The data cover 9 point defects in crystals that contain indium. For each one the table gives the density of states near the Fermi level, change in volume per atom and distance to the site's neighbours. We calculated them with r2SCAN, using VASP.

| crystal | crystal structure | defect | DOS within 0.4 eV of the Fermi level (states/eV per atom) | change in volume (%) | mean distance to neighbours (Å) |
|---|---|---|---|---|---|
| InAuSn2 | P-6m2 | 12.5% Zn | 0.43 | -0.17 | 2.8904 |
| InAlSb2 | Cm | Si-doped, cell of 36 atoms | 0.38 | -1.11 | 3.1874 |
| In4Te3 | R-3m | 16.7% Cl | 0.34 | 2.03 | 3.2487 |
| InB2As2P | P3m1 | Zn-doped, cell of 24 atoms | 0.13 | 3.38 | 2.3403 |
| Al3InC3 | P-6m2 | 16.7% Sn | 0.19 | 4.19 | 2.1604 |
| YIn3N4 | Pm-3m | C-doped, cell of 32 atoms | 0.24 | 0.62 | 2.3756 |
| GaIn2Te2Se | P3m1 | Ge-doped, cell of 24 atoms | 0.39 | 0.03 | 2.9642 |
| Sc3InN2 | P6_3/mmc | 25% P | 0.32 | 8.46 | 2.5202 |
| SrInCdSb2 | P3m1 | 8.33% Sn | 0.26 | -0.40 | 2.9268 |

- Among these crystals, the density of states near the Fermi level of InAuSn2 with 12.5% Zn is highest, at 0.43 states/eV per atom. The density of states near the Fermi level of Zn-doped InB2As2P is lowest, at 0.13 states/eV per atom.
- In most cases, the distance to the site's neighbours is larger where the density of states near the Fermi level is higher. This is a tendency, not a rule.
- One exception is InAuSn2 with 12.5% Zn. It has a higher density of states near the Fermi level than In4Te3 with 16.7% Cl (0.43 states/eV per atom against 0.34 states/eV per atom), but its distance to the site's neighbours is smaller (2.8904 Å against 3.2487 Å).